## Crystals that contain silicon, calculated density of states near the Fermi level, degree of spin polarisation near the Fermi level and maximum atomic spin moment

Calculations with SCAN in VASP gave density of states near the Fermi level, degree of spin polarisation near the Fermi level and maximum atomic spin moment for 10 crystals that contain silicon, as tabulated below. Crystal structures were relaxed beforehand with PBE. Unlike the other columns, mean atomic mass follows from the formula alone.

| crystal | structure | DOS within 0.2 eV of the Fermi level (states/eV per atom) | degree of spin polarisation (%) | max. spin moment of an atom (μB) | mean atomic mass (u) |
|---|---|---|---|---|---|
| SrMnSi2 | I4/mmm | 0.567 | 15.4 | 2.66 | 49.68 |
| Hf3MoSi4 | Pm | 0.369 | 5.7 | 0.65 | 92.97 |
| CrSi | CsCl type | 0.632 | 76.2 | 1.92 | 40.04 |
| HfCoNiSi2 | I-4m2 | 0.364 | 7.7 | 1.04 | 70.46 |
| TmCo2Si2 | I4/mmm | 0.778 | 49.9 | 1.76 | 68.59 |
| Co7SiGe | P3m1 | 0.667 | 46.6 | 1.87 | 57.03 |
| MnSi | zinc blende | 0.301 | 47.1 | 3.41 | 41.51 |
| GdCo2SiGe | I4mm | 0.487 | 6.7 | 6.92 | 75.17 |
| Fe3Si | Pm-3n | 0.447 | 15.1 | 2.60 | 48.91 |
| MnSi | P2_13 | 0.299 | 33.2 | 2.25 | 41.51 |

Mean atomic mass and degree of spin polarisation near the Fermi level tend to move in opposite directions: where mean atomic mass is higher, degree of spin polarisation near the Fermi level is usually lower. The tendency does not hold for TmCo2Si2 and Fe3Si. With mean atomic mass values of 68.59 u and 48.91 u, the degree of spin polarisation near the Fermi level of TmCo2Si2 is higher: 49.9 % against 15.1 %. Values of degree of spin polarisation near the Fermi level range from 5.7 % for Hf3MoSi4 to 76.2 % for CrSi.